# Calculated effective electron mass, volume per atom, minimum direct gap and density for crystals of space group Pmm2

Below are the effective electron mass, volume per atom, minimum direct gap and density of 13 crystals of space group Pmm2. Each value was computed with r2SCAN in VASP 6.6.1.

| crystal | electron mass (mₑ) | volume per atom (Å³) | minimum direct gap (eV) | density (g/cm³) |
|---|---|---|---|---|
| Zr3HfO8 | 0.86 | 11.2 | 4.787 | 7.160 |
| KLuZr2O6 | 0.51 | 14.7 | 4.489 | 5.567 |
| BaSrZr2O6 | 0.52 | 14.6 | 4.075 | 5.730 |
| MgZnPI | 0.35 | 27.9 | 2.526 | 3.683 |
| MgPbSeS | 0.44 | 30.4 | 2.120 | 4.675 |
| CaMgAsI | 0.24 | 36.4 | 1.776 | 3.032 |
| Mg3Zn2Cd3O8 | 0.24 | 10.9 | 1.637 | 6.352 |
| Zn8Te7Se | 0.13 | 27.8 | 1.534 | 5.588 |
| Zn3HgSe2S2 | 0.12 | 22.6 | 1.131 | 5.672 |
| Al4SbAsP2 | 0.27 | 23.1 | 1.016 | 3.295 |
| Cd4TeSe2S | 0.10 | 29.4 | 0.828 | 5.413 |
| GaBAsP | 0.27 | 16.8 | 0.654 | 4.617 |
| AlAgTeS | 0.20 | 25.5 | 0.353 | 4.803 |

With some exceptions, the crystals with higher densities are those with smaller volumes per atom. Compare Zn8Te7Se (density 5.588 g/cm³, volume per atom 27.8 Å³) with GaBAsP (density 4.617 g/cm³, volume per atom 16.8 Å³). The density is higher for Zn8Te7Se, but the volume per atom is larger, contrary to the tendency. The higher density of Zn8Te7Se despite its larger volume per atom follows from its mean atomic mass of 93 u, against 47 u for GaBAsP. Density equals mean atomic mass divided by volume per atom, and here the mass ratio exceeds the volume ratio. In the same way, the volume per atom of Cd4TeSe2S (29.4 Å³) is larger than that of Al4SbAsP2 (23.1 Å³), even though Cd4TeSe2S has the higher density of the two (5.413 g/cm³ and 3.295 g/cm³ respectively). Compared with Al4SbAsP2, Cd4TeSe2S has more volume per atom and nevertheless a higher density. This is explained by the mean atomic mass, which is 96 u for Cd4TeSe2S and 46 u for Al4SbAsP2. In the ratio of mass to volume, the mass difference dominates.